Calculated surface energy, mean nearest-neighbour distance, work function and density of states near the Fermi level of films with (11-20) faces

The table below lists the surface energy, mean nearest-neighbour distance, work function and density of states near the Fermi level of 6 films with (11-20) faces, all calculated with r2SCAN in the unnamed code.

\begin{tabular}{lrrrrrr}
\hline
crystal & crystal structure & film & surface energy (J/m²) & mean nearest-neighbour distance (Å) & work function (eV) & DOS within 0.2 eV of the Fermi level (states/eV per atom) \\
\hline
Si3SnC2(11-20) & P3m1 & 3.5 Å & 0.7 & 1.9005 & 4.5 & 0.41 \\
La3ScGe3(11-20) & P-6m2 & 7.0 Å & 1.1 & 2.8441 & 3.5 & 0.69 \\
Si5C3(11-20) & P3m1 & 7.9 Å & 1.4 & 1.8399 & 4.9 & 0.22 \\
TiNbCN(11-20) & R3m & 7.7 Å & 3.1 & 2.0640 & 3.4 & 0.39 \\
TaNb2N3(11-20) & P-6m2 & 7.3 Å & 3.3 & 2.1363 & 4.3 & 0.50 \\
ZrNb3C4(11-20) & R-3m & 4.8 Å & 3.4 & 2.1791 & 3.7 & 0.49 \\
\hline
\end{tabular}

At one end of the range stands Si5C3(11-20), whose work function of 4.9 eV is the largest in the table, and at the other end TiNbCN(11-20), with 3.4 eV. There is a general tendency for the work function to be smaller in crystals whose mean nearest-neighbour distance is larger. This is not without exceptions. ZrNb3C4(11-20), whose mean nearest-neighbour distance of 2.1791 Å is larger than that of TiNbCN(11-20) (2.0640 Å), has a work function of 3.7 eV, which is larger than the 3.4 eV of TiNbCN(11-20). A mean work function of 3.8 eV is found for the 3 crystals that contain niobium, against 4.3 eV for all other entries.